## Data on ionisation energy, minimum direct gap and electron affinity for films with (10-10) faces that contain selenium

Listed below are 13 films with (10-10) faces that contain selenium with their ionisation energy, minimum direct gap and electron affinity, as obtained from HSE06 calculations in VASP. All structures had been relaxed with PBEsol before these calculations.

| crystal | crystal structure | film | ionisation energy (eV) | minimum direct gap (eV) | electron affinity (eV) |
|---|---|---|---|---|---|
| Sn3Se2S(10-10) | P-3m1 | 10.8 Å | 4.644 | 0.530 | 4.114 |
| Sn2PbSe2S(10-10) | P-3m1 | 14.5 Å | 4.613 | 0.553 | 4.060 |
| ZnHgSe2(10-10) | P6_3mc | 10.8 Å | 5.782 | 1.300 | 4.482 |
| Cd4TeSe3(10-10) | – | 15 Å, Te at the surface | 5.557 | 1.449 | 4.108 |
| Cd3TeSe2(10-10) | – | 11 Å, Te at the surface | 5.526 | 1.575 | 3.950 |
| CdSe(10-10) | – | 11 Å, Se at the surface | 6.210 | 2.077 | 4.133 |
| Zn3TeSe2(10-10) | – | 10 Å, Te at the surface | 5.320 | 2.090 | 3.230 |
| Zn3Se2O(10-10) | – | 10 Å, O at the surface | 6.023 | 2.163 | 3.860 |
| Zn3Te2Se(10-10) | – | 11 Å, Se at the surface | 5.928 | 2.516 | 3.413 |
| MgZnSe2(10-10) | P6_3mc | 7.1 Å | 6.494 | 2.621 | 3.873 |
| ZnSe(10-10) | – | 10 Å, Se at the surface | 6.249 | 2.846 | 3.403 |
| Zn2TeSe(10-10) | – | 7 Å, Se at the surface | 6.256 | 2.868 | 3.388 |
| ZnBe3Cd2Te3Se3(10-10) | P31m | 6.1 Å | 6.145 | 2.983 | 3.223 |

- ZnBe3Cd2Te3Se3(10-10) has the smallest electron affinity in the table, at 3.223 eV. The largest electron affinity, 4.482 eV, is found for ZnHgSe2(10-10).
- A larger minimum direct gap mostly goes with a smaller electron affinity in this set.
- Against the trend, CdSe(10-10), although its minimum direct gap (2.077 eV) is larger than that of Sn2PbSe2S(10-10) (0.553 eV), has an electron affinity of 4.133 eV, which is larger than the 4.060 eV of Sn2PbSe2S(10-10).
- Minimum direct gap: 2.621 eV (MgZnSe2(10-10)) against 2.090 eV (Zn3TeSe2(10-10)). Electron affinity: 3.873 eV (MgZnSe2(10-10)) against 3.230 eV (Zn3TeSe2(10-10)). Here too the minimum direct gap of MgZnSe2(10-10) is larger and its electron affinity is larger, contrary to the tendency.